For 8 crystals of space group P6/mmm that contain carbon, the formation energy, lattice parameter a and net spin moment per atom outside the frozen 4f shells given here were computed with PBE, using VASP 6.6.1. The column of mean atomic masses is derived from the formulas and is independent of the calculations.

```
crystal,formation energy (eV/atom),a (Å),"net moment per atom, without frozen 4f (μB)",mean atomic mass (u)
Dy3V4Ni9C2,-0.133,5.066,0.00,69.1
DyNi4C,-0.273,4.996,0.00,68.2
TbNi4C,-0.265,5.008,0.00,67.6
TmMn3FeC,-0.064,5.072,1.10,66.9
DyTmFe8C2,-0.127,5.044,1.14,66.9
NdCo3NiC,-0.137,5.061,0.12,65.3
Nd2Co7C3,-0.031,5.061,0.15,61.4
Pr5Mn19B2C4,0.072,5.234,0.99,60.6
```

Averaged over the 4 crystals that contain nickel, the net spin moment per atom outside the frozen 4f shells is 0.03 μB, against 0.84 μB for the rest. Crystals with a larger net spin moment per atom outside the frozen 4f shells tend to have a higher formation energy as well, though the trend is not strict. Among the crystals that break the pattern are DyTmFe8C2 and Nd2Co7C3, where a larger net spin moment per atom outside the frozen 4f shells for DyTmFe8C2 (1.14 μB against 0.15 μB) goes with a lower formation energy (-0.127 eV/atom against -0.031 eV/atom).